### Worked example: mean nearest-neighbour distance, bulk modulus and Poisson's ratio of crystals of the CsCl type

Let us work through a set of 19 crystals of the CsCl type. Their mean nearest-neighbour distance, bulk modulus and Poisson's ratio were calculated with CP2K 2026.2 at the PBEsol level and are listed below. The mean atomic mass listed here follows from the formula and does not depend on the calculations.

| crystal | mean atomic mass (u) | mean nearest-neighbour distance (Å) | bulk modulus (GPa) | Poisson's ratio |
|---|---|---|---|---|
| AlNi | 42.8 | 2.4858 | 170.5 | 0.30 |
| AlCo | 43.0 | 2.4430 | 190.9 | 0.24 |
| MgRh | 63.6 | 2.7010 | 122.1 | 0.29 |
| AlRu | 64.0 | 2.5873 | 214.6 | 0.27 |
| ZnCu | 64.5 | 2.5271 | 137.8 | 0.39 |
| RuSi | 64.6 | 2.5309 | 273.4 | 0.31 |
| AlRh | 64.9 | 2.5835 | 209.3 | 0.30 |
| TiTc | 72.4 | 2.6604 | 220.8 | 0.34 |
| ScAg | 76.4 | 2.9308 | 91.8 | 0.33 |
| MnRh | 78.9 | 2.5940 | 211.5 | 0.30 |
| CuRu | 82.3 | 2.5338 | 247.3 | 0.37 |
| ZnAg | 86.6 | 2.7047 | 116.5 | 0.39 |
| RuGe | 86.8 | 2.6171 | 224.6 | 0.34 |
| LiHg | 103.8 | 2.8308 | 39.9 | 0.28 |
| InPd | 110.6 | 2.8251 | 135.4 | 0.39 |
| HfZn | 121.9 | 2.8245 | 127.1 | 0.32 |
| MnHg | 127.8 | 2.8444 | 87.8 | 0.37 |
| ZnAu | 131.2 | 2.7100 | 147.0 | 0.42 |
| AuSn | 157.8 | 3.0508 | 87.8 | 0.45 |

Here the two properties run against each other: where the mean nearest-neighbour distance is larger, the bulk modulus is usually lower. An exception appears with TiTc and ZnCu. Although TiTc has the larger mean nearest-neighbour distance (2.6604 Å against 2.5271 Å), its bulk modulus of 220.8 GPa is higher than the 137.8 GPa of ZnCu. ZnCu and RuSi are close in mean nearest-neighbour distance (2.5271 Å and 2.5309 Å) and still differ clearly in bulk modulus (137.8 GPa and 273.4 GPa).